For 10 films with (010) faces, the ionisation energy, electron affinity and band gap were calculated at the revPBE level using GPAW. The results are collected in the following table. All structures had been relaxed with PBE before these calculations were made.

```
crystal        crystal structure                    film  ionisation energy (eV)  electron affinity (eV)  band gap (eV)
ZrO2(010)                 P2_1/c                   5.2 Å                   3.797                   1.579            2.2
Zr2HfO6(010)                   –  8 Å, Hf at the surface                   3.701                   1.754            1.9
Sb4Te5Se(010)               C2/m                   4.2 Å                   4.613                   3.173            1.4
AlIn3P4(010)                  Cm                   4.1 Å                   5.411                   3.350            2.1
ZrTiO4(010)             P2_12_12                  10.3 Å                   6.598                   3.749            2.8
AlGa2N3(010)                Imm2                   4.8 Å                   5.227                   3.897            1.3
Ge2TeS(010)                   Cm                   6.1 Å                   4.867                   3.905            1.0
AlGaInP3(010)                 Cm                   8.0 Å                   5.421                   3.924            1.5
SnS(010)                    Pnma                   6.0 Å                   5.024                   4.142            0.9
Ta2O5(010)                  Pmmn                  13.1 Å                   5.477                   4.593            0.9
```

As a rule, though not without exception, a crystal with a larger band gap has a smaller electron affinity. An exception: ZrTiO4(010) has a larger band gap than Zr2HfO6(010) (2.8 eV and 1.9 eV), but the electron affinity of ZrTiO4(010), 3.749 eV, is larger than that of Zr2HfO6(010), 1.754 eV. The mean band gap is 2.3 eV over the 3 crystals that contain zirconium and 1.3 eV over the rest.